### Crystals that contain sulfur: density and mean nearest-neighbour distance

The table lists density and mean nearest-neighbour distance for 9 crystals that contain sulfur, calculated with rev-vdW-DF2 in Quantum ESPRESSO 7.5. Mean atomic masses are listed for reference. They follow from the formula alone.

<table>
<tr><th>crystal</th><th>structure</th><th>density (g/cm³)</th><th>mean nearest-neighbour distance (Å)</th><th>mean atomic mass (u)</th></tr>
<tr><td>Sn4Te2SeS</td><td>Pm</td><td>5.93</td><td>2.84</td><td>105.1</td></tr>
<tr><td>Bi2Sb2Se3S3</td><td>Cm</td><td>6.21</td><td>2.83</td><td>99.5</td></tr>
<tr><td>Ge2Sn2Te2SeS</td><td>Pm</td><td>5.62</td><td>2.68</td><td>93.6</td></tr>
<tr><td>Ge2TeS</td><td>Pmn2_1</td><td>5.12</td><td>2.59</td><td>76.2</td></tr>
<tr><td>Sn2S3</td><td>Pnma</td><td>4.69</td><td>2.58</td><td>66.7</td></tr>
<tr><td>Ge2SeS</td><td>Pmn2_1</td><td>4.78</td><td>2.51</td><td>64.1</td></tr>
<tr><td>TaMo3Se4S4</td><td>P3m1</td><td>6.46</td><td>2.49</td><td>76.1</td></tr>
<tr><td>Ge2SeS</td><td>Pmc2_1</td><td>4.80</td><td>2.49</td><td>64.1</td></tr>
<tr><td>W2Mo2Se3S5</td><td>Cm</td><td>7.00</td><td>2.44</td><td>79.7</td></tr>
</table>

The largest mean nearest-neighbour distance in the table belongs to Sn4Te2SeS, at 2.84 Å. At the other end is W2Mo2Se3S5, with 2.44 Å. There is a tendency for the mean nearest-neighbour distance to be larger in crystals whose mean atomic mass is higher. The tendency does not hold for W2Mo2Se3S5 and Sn2S3. The mean atomic mass of W2Mo2Se3S5 is higher, at 79.7 u against 66.7 u, but its mean nearest-neighbour distance is smaller: 2.44 Å against 2.58 Å.